Overview of the calculated maximum zone-centre phonon frequency without LO shift, density of states near the Fermi level and product of resistivity and mean free path of crystals of two elements

The table collects the calculated maximum zone-centre phonon frequency without LO shift, density of states near the Fermi level and product of resistivity and mean free path of 13 crystals of two elements, obtained with PBE as implemented in VASP 6.6.1.

```json
[
  {"crystal": "BaAl4", "structure": "I4/mmm", "max. phonon at Γ, no LO shift (cm⁻¹)": 329, "DOS within 0.2 eV of the Fermi level (states/eV per atom)": 0.27, "resistivity × mean free path (×10⁻¹⁶ Ω m²)": 25.377},
  {"crystal": "AuHg", "structure": "NiAs type", "max. phonon at Γ, no LO shift (cm⁻¹)": 157, "DOS within 0.2 eV of the Fermi level (states/eV per atom)": 0.24, "resistivity × mean free path (×10⁻¹⁶ Ω m²)": 15.789},
  {"crystal": "LiSi2", "structure": "CdI2 type", "max. phonon at Γ, no LO shift (cm⁻¹)": 478, "DOS within 0.2 eV of the Fermi level (states/eV per atom)": 0.39, "resistivity × mean free path (×10⁻¹⁶ Ω m²)": 15.277},
  {"crystal": "Al3Mo2", "structure": "I4/mmm", "max. phonon at Γ, no LO shift (cm⁻¹)": 338, "DOS within 0.2 eV of the Fermi level (states/eV per atom)": 0.53, "resistivity × mean free path (×10⁻¹⁶ Ω m²)": 12.795},
  {"crystal": "AlAg", "structure": "WC type", "max. phonon at Γ, no LO shift (cm⁻¹)": 246, "DOS within 0.2 eV of the Fermi level (states/eV per atom)": 0.25, "resistivity × mean free path (×10⁻¹⁶ Ω m²)": 11.930},
  {"crystal": "ScPd3", "structure": "Cu3Au type", "max. phonon at Γ, no LO shift (cm⁻¹)": 199, "DOS within 0.2 eV of the Fermi level (states/eV per atom)": 0.64, "resistivity × mean free path (×10⁻¹⁶ Ω m²)": 11.709},
  {"crystal": "Fe3Ge", "structure": "Cu3Au type", "max. phonon at Γ, no LO shift (cm⁻¹)": 273, "DOS within 0.2 eV of the Fermi level (states/eV per atom)": 0.74, "resistivity × mean free path (×10⁻¹⁶ Ω m²)": 11.429},
  {"crystal": "LaS", "structure": "rock salt", "max. phonon at Γ, no LO shift (cm⁻¹)": 252, "DOS within 0.2 eV of the Fermi level (states/eV per atom)": 0.59, "resistivity × mean free path (×10⁻¹⁶ Ω m²)": 11.253},
  {"crystal": "AgSn3", "structure": "P-6m2", "max. phonon at Γ, no LO shift (cm⁻¹)": 117, "DOS within 0.2 eV of the Fermi level (states/eV per atom)": 0.47, "resistivity × mean free path (×10⁻¹⁶ Ω m²)": 10.011},
  {"crystal": "ZrS", "structure": "P4/nmm", "max. phonon at Γ, no LO shift (cm⁻¹)": 288, "DOS within 0.2 eV of the Fermi level (states/eV per atom)": 0.64, "resistivity × mean free path (×10⁻¹⁶ Ω m²)": 9.029},
  {"crystal": "CoAg", "structure": "P4/nmm", "max. phonon at Γ, no LO shift (cm⁻¹)": 255, "DOS within 0.2 eV of the Fermi level (states/eV per atom)": 0.77, "resistivity × mean free path (×10⁻¹⁶ Ω m²)": 8.465},
  {"crystal": "TaAs2", "structure": "I4/mmm", "max. phonon at Γ, no LO shift (cm⁻¹)": 208, "DOS within 0.2 eV of the Fermi level (states/eV per atom)": 0.46, "resistivity × mean free path (×10⁻¹⁶ Ω m²)": 7.618},
  {"crystal": "ScIr3", "structure": "Cu3Au type", "max. phonon at Γ, no LO shift (cm⁻¹)": 253, "DOS within 0.2 eV of the Fermi level (states/eV per atom)": 1.06, "resistivity × mean free path (×10⁻¹⁶ Ω m²)": 6.246}
]
```

The product of resistivity and mean free path and the maximum zone-centre phonon frequency without LO shift do not appear to be related in any systematic way here. Values of the maximum zone-centre phonon frequency without LO shift range from 117 cm⁻¹ for AgSn3 to 478 cm⁻¹ for LiSi2.